The table lists maximum zone-centre phonon frequency without LO shift, mean nearest-neighbour distance and minimum optical phonon frequency for 12 crystals of space group P-6m2, calculated with PBE in the unnamed code.

```json
[
  {"crystal": "TaNb2C3", "max. phonon at Γ, no LO shift (cm⁻¹)": 627.83, "mean nearest-neighbour distance (Å)": 2.27, "min. optical phonon at Γ (cm⁻¹)": 79},
  {"crystal": "Ge2SnC", "max. phonon at Γ, no LO shift (cm⁻¹)": 604.67, "mean nearest-neighbour distance (Å)": 2.18, "min. optical phonon at Γ (cm⁻¹)": 46},
  {"crystal": "Sc2CO", "max. phonon at Γ, no LO shift (cm⁻¹)": 522.81, "mean nearest-neighbour distance (Å)": 2.20, "min. optical phonon at Γ (cm⁻¹)": 238},
  {"crystal": "Ru6WMo", "max. phonon at Γ, no LO shift (cm⁻¹)": 235.17, "mean nearest-neighbour distance (Å)": 2.70, "min. optical phonon at Γ (cm⁻¹)": 105},
  {"crystal": "CuAuSn2", "max. phonon at Γ, no LO shift (cm⁻¹)": 213.25, "mean nearest-neighbour distance (Å)": 2.68, "min. optical phonon at Γ (cm⁻¹)": 45},
  {"crystal": "LiY6Al", "max. phonon at Γ, no LO shift (cm⁻¹)": 312.26, "mean nearest-neighbour distance (Å)": 3.33, "min. optical phonon at Γ (cm⁻¹)": -54},
  {"crystal": "Mg2BrCl3", "max. phonon at Γ, no LO shift (cm⁻¹)": 329.60, "mean nearest-neighbour distance (Å)": 2.47, "min. optical phonon at Γ (cm⁻¹)": 48},
  {"crystal": "Zr2Pb2P3Cl3", "max. phonon at Γ, no LO shift (cm⁻¹)": 315.49, "mean nearest-neighbour distance (Å)": 2.70, "min. optical phonon at Γ (cm⁻¹)": -52},
  {"crystal": "Nb3SiC2N2", "max. phonon at Γ, no LO shift (cm⁻¹)": 704.38, "mean nearest-neighbour distance (Å)": 2.14, "min. optical phonon at Γ (cm⁻¹)": -251},
  {"crystal": "NiIr11", "max. phonon at Γ, no LO shift (cm⁻¹)": 243.20, "mean nearest-neighbour distance (Å)": 2.70, "min. optical phonon at Γ (cm⁻¹)": 24},
  {"crystal": "Ti6GaPb", "max. phonon at Γ, no LO shift (cm⁻¹)": 267.29, "mean nearest-neighbour distance (Å)": 2.89, "min. optical phonon at Γ (cm⁻¹)": 92},
  {"crystal": "Sc2InCuO4", "max. phonon at Γ, no LO shift (cm⁻¹)": 682.61, "mean nearest-neighbour distance (Å)": 2.04, "min. optical phonon at Γ (cm⁻¹)": 40}
]
```

Crystals with a larger mean nearest-neighbour distance tend to have a lower maximum zone-centre phonon frequency without LO shift. Against the trend, LiY6Al, although its mean nearest-neighbour distance (3.33 Å) is larger than that of CuAuSn2 (2.68 Å), has a maximum zone-centre phonon frequency without LO shift of 312.26 cm⁻¹, which is higher than the 213.25 cm⁻¹ of CuAuSn2. The maximum zone-centre phonon frequency without LO shift is highest for Nb3SiC2N2 (704.38 cm⁻¹) and lowest for CuAuSn2 (213.25 cm⁻¹). For the 4 entries that contain carbon, the mean maximum zone-centre phonon frequency without LO shift is 614.92 cm⁻¹, compared with 324.86 cm⁻¹ for all other entries. Negative phonon frequencies in the table correspond to imaginary modes, and these indicate instability of the structure in this form.